# Crystals that contain arsenic: density and Poisson's ratio

This table gives calculated density and Poisson's ratio for 11 crystals that contain arsenic. The calculations used r2SCAN and were run in VASP 6.6.1.

| crystal | density (g/cm³) | Poisson's ratio |
|---|---|---|
| AlBAs2 (P-4m2) | 4.3 | 0.22 |
| K2NiAs2 (Cmcm) | 3.6 | 0.26 |
| Al2GaInSb2As2 (Pm) | 4.8 | 0.26 |
| Ga6As5N (P31m) | 5.5 | 0.24 |
| CdSnAs2 (R-3m) | 6.9 | 0.32 |
| ZrCoAs (half-Heusler) | 7.6 | 0.27 |
| AlGaIn2Sb2As2 (Pmm2) | 5.2 | 0.27 |
| GaIn2As3 (P3m1) | 5.5 | 0.28 |
| Al3As2P (P3m1) | 3.3 | 0.26 |
| AlGa3SbAs3 (R3m) | 5.0 | 0.24 |
| ThAs (CsCl type) | 10.5 | 0.34 |

The range of density runs from 3.3 g/cm³ for Al3As2P up to 10.5 g/cm³ for ThAs. Ordering the crystals by rising Poisson's ratio puts them roughly in order of rising density too. K2NiAs2 and Ga6As5N go against this. K2NiAs2 has the higher Poisson's ratio (0.26 against 0.24), yet its density is lower (3.6 g/cm³ against 5.5 g/cm³). Crystals that contain aluminium (5 of them) average 4.5 g/cm³ in density, against 6.6 g/cm³ for the remainder.